This table holds calculated density of states near the Fermi level and work function for 8 films with (010) faces. The method is PBEsol, and the program is the unnamed code.

```
crystal            crystal structure                    film  DOS within 0.2 eV of the Fermi level (states/eV per atom)  work function (eV)
Ti2Si2GeC(010)                     –   9 Å, C at the surface                                                      0.481                3.29
Ni3Sn3Bi(010)                     Cm                   8.2 Å                                                      0.673                4.49
TaNb2Ru4W(010)                     –  12 Å, W at the surface                                                      0.816                4.85
Lu2AlGaB8(010)                  Amm2                   9.2 Å                                                      0.343                4.24
MgAl5(010)                         –  7 Å, Al at the surface                                                      0.481                3.93
ZrTiSi2(010)                  Pmn2_1                  20.1 Å                                                      0.478                2.66
TaNb2VRu4(010)                     –  12 Å, V at the surface                                                      0.854                4.74
Nb10Sb6As9P5(010)                  –  8 Å, Sb at the surface                                                      0.553                4.50
```

The work function ranges from 2.66 eV for ZrTiSi2(010) up to 4.85 eV for TaNb2Ru4W(010). Crystals with a higher density of states near the Fermi level mostly have a larger work function too. Compare Ti2Si2GeC(010) and Lu2AlGaB8(010). The density of states near the Fermi level of Ti2Si2GeC(010) is higher, 0.481 states/eV per atom against 0.343 states/eV per atom, but its work function is smaller: 3.29 eV against 4.24 eV. Of the crystals here, 3 contain niobium. The work function averages 4.70 eV among them and 3.72 eV among the rest.